### Results for crystals with the spinel structure that contain oxygen: minimum direct gap, volume per atom and effective electron mass

The table lists the minimum direct gap, volume per atom and effective electron mass of 6 crystals with the spinel structure that contain oxygen, which we calculate with PBEsol in SIESTA.

```
crystal,minimum direct gap (eV),volume per atom (Å³),electron mass (mₑ)
In2CdO4,1.048,14.2,0.147
Sc2CdO4,2.820,12.9,0.354
Na2WO4,4.955,13.5,0.523
K2WO4,5.007,17.4,0.574
Ag2WO4,1.490,14.2,0.585
Rb2WO4,4.654,19.4,0.615
```

Sorting by volume per atom, we find that the effective electron mass mostly rises along with it. In2CdO4 departs from this tendency. Its volume per atom is larger than that of Na2WO4 (14.2 Å³ against 13.5 Å³), but its effective electron mass is smaller (0.147 mₑ against 0.523 mₑ).

Rb2WO4 gives the largest volume per atom, 19.4 Å³. At the other end, Sc2CdO4 gives 12.9 Å³. Along the series Na2WO4 13.5 Å³, K2WO4 17.4 Å³, Rb2WO4 19.4 Å³, where only one element moves down its group, the volume per atom rises at each step.